**Change in volume per atom and distance to the site's neighbours of point defects in crystals that contain arsenic**

Let me start with what is in the table: 13 point defects in crystals that contain arsenic and their change in volume per atom and distance to the site's neighbours, each value from a GPAW calculation with PBEsol.

\begin{tabular}{lrrrr}
\hline
crystal & crystal structure & defect & change in volume (\%) & mean distance to neighbours (Å) \\
\hline
MnCuAs & P4/nmm & Mg-doped, cell of 24 atoms & 3.2 & 2.6579 \\
Al2AsP & Cm & 25\% Te, −3.6\% biaxial strain in the (11-20) plane & 2.5 & 2.6375 \\
NaAsF6 & R-3 & Si-doped, cell of 32 atoms & 1.6 & 1.7000 \\
CsIn2Ag2As3 & P-4m2 & 12.5\% Sn, −0.75\% biaxial strain in the (001) plane & 1.1 & 2.9641 \\
Al5B2As5P2 & R3m & In-doped, cell of 42 atoms & 1.0 & 2.5405 \\
Sc2ZrAs2Se2 & Pmmm & 25\% Sn, +4.5\% biaxial strain in the (010) plane & 0.6 & 2.8972 \\
SrFe2As2 & I4/mmm & 10\% Sn & 0.6 & 2.4768 \\
Al2Ga2InAs5 & R3m & 6.67\% Ge & 0.2 & 2.4551 \\
TaNb2MoAs8 & Cm & 6.25\% Al & 0.1 & 2.7996 \\
Li2Ga2InAs & P3m1 & Ge-doped, cell of 36 atoms & 0.1 & 2.7424 \\
ZrCuSiAs & P4/nmm & Ge-doped, cell of 32 atoms & -0.2 & 2.6075 \\
Nb6As5P & C2 & S-doped, cell of 36 atoms & -0.6 & 2.5572 \\
CdSnAs2 & R-3m & Al-doped, cell of 28 atoms & -1.0 & 2.6661 \\
\hline
\end{tabular}

Sorting these crystals by distance to the site's neighbours tells us nothing clear about their change in volume per atom.